Change in volume per atom and distance to the site's neighbours for point defects in crystals that contain selenium

I calculated the change in volume per atom and distance to the site's neighbours for 11 point defects in crystals that contain selenium with r2SCAN, using VASP 6.6.1, and list the results below.

| crystal | crystal structure | defect | change in volume (%) | mean distance to neighbours (Å) |
|---|---|---|---|---|
| Cd4TeSe3 | P3m1 | Sb-doped, cell of 32 atoms | 1.78 | 2.99 |
| Cd3SeS2 | I4/mmm | 25% As | 1.56 | 2.79 |
| Sn4Se5S3 | Cm | Br-doped, cell of 24 atoms | 1.32 | 2.90 |
| ZnCd5Te5Se | P3m1 | Br-doped, cell of 36 atoms | 0.52 | 2.90 |
| CdSn2Te2Se | P3m1 | Cl-doped, cell of 24 atoms | 0.51 | 3.08 |
| GaCuSe2 | I-42d | Mo-doped, cell of 32 atoms | 0.41 | 2.45 |
| VSe | Cmcm | Mo-doped, cell of 32 atoms | -0.22 | 2.65 |
| Hg3Te2Se | I-4m2 | S-doped, cell of 30 atoms | -0.79 | 2.62 |
| MgPbTeSe | R3m | 25% Au | -1.12 | 2.91 |
| MgCd3Se2S2 | Cmm2 | Cu-doped, cell of 32 atoms | -1.48 | 2.37 |
| Pb5Te4Se | I4/mmm | 20% Sb | -2.01 | 3.17 |

At the top end of distance to the site's neighbours is Pb5Te4Se with 20% Sb with 3.17 Å. At the bottom end is Cu-doped MgCd3Se2S2 with 2.37 Å. There is no evident tendency linking change in volume per atom and distance to the site's neighbours among these entries. Taking only the 6 crystals that contain tellurium, the mean distance to the site's neighbours is 2.95 Å, compared with 2.63 Å for all other entries.